# Table of crystals that contain nickel: volume per atom and density

This table covers 8 crystals that contain nickel. For each, the volume per atom and density were computed with PBEsol. VASP was used. Calculations of this kind do not show whether all of these crystals can be made. Some of them exist only on paper.

```
crystal,volume per atom (Å³),density (g/cm³)
CoNi4Si10 (R-3m),12.9,4.941
FeCoNiPt (Pmmm),11.9,12.848
Ni2Cu3Au4Sn3 (P3m1),16.3,12.318
ScAl2Ni (P4/mmm),15.3,4.267
Hf2TiNiSi8 (Pm),14.9,6.400
Co2Ni2RuSi10 (R-3m),13.1,5.221
CaZn5CdNi5 (P3m1),14.3,7.478
Ti3Ni4 (R-3),12.6,7.103
```

The volume per atom ranges from 11.9 Å³ for FeCoNiPt to 16.3 Å³ for Ni2Cu3Au4Sn3. No clear tendency links the density to the volume per atom in these data. Mean atomic mass over volume per atom gives the density. For a mass in u and a volume in Å³, the value in g/cm³ is found by multiplying by 1.6605. The crystals that contain cobalt number 3. A mean volume per atom of 12.6 Å³ is found for them, against 14.7 Å³ for the rest.